In this experiment 16 point defects in crystals that contain arsenic were calculated with r2SCAN in the unnamed code, and their density of states near the Fermi level and substitution energy are set out below.

```
crystal      crystal structure                      defect  DOS within 0.4 eV of the Fermi level (states/eV per atom)  substitution energy (eV)
Th4AsP3                  Im-3m  Ge-doped, cell of 32 atoms                                                      0.657                       1.5
Fe2As                   P4/nmm  Mn-doped, cell of 24 atoms                                                      0.616                      -0.2
ZrPdAs                   P-62m  Nb-doped, cell of 27 atoms                                                      0.567                       1.5
BaPd2As2                I4/mmm   K-doped, cell of 25 atoms                                                      0.485                       1.8
Cu3AsSe4                 I-42m   N-doped, cell of 32 atoms                                                      0.373                       1.8
Cu6PtAs                  Fm-3m  Pd-doped, cell of 32 atoms                                                      0.318                       0.3
ZrHfSbAs                P6_3mc  Ti-doped, cell of 32 atoms                                                      0.316                       0.7
Hf4BiAsP2                P-6m2  Ti-doped, cell of 32 atoms                                                      0.279                       0.1
BaCu4As2                  R-3m   S-doped, cell of 28 atoms                                                      0.242                      -0.3
AlAs                 NiAs type  Cd-doped, cell of 48 atoms                                                      0.237                       1.2
TaNb3AsP3                   Cm   O-doped, cell of 24 atoms                                                      0.236                      -0.3
SrCu4As2                  R-3m  Se-doped, cell of 28 atoms                                                      0.200                      -0.1
In8As5N3                 I-4m2  Ge-doped, cell of 32 atoms                                                      0.184                       1.2
CuAsS                     Pnma  Ni-doped, cell of 24 atoms                                                      0.167                       0.2
Al2Ga2AsPN2                 P2  Si-doped, cell of 32 atoms                                                      0.153                       2.3
Y4ScAs5                   I4/m  Hf-doped, cell of 40 atoms                                                      0.111                       0.7
```

No clear relation between the density of states near the Fermi level and the substitution energy appears in this table.

The defects are treated as neutral, and the pure elements serve as the reference for the atoms exchanged.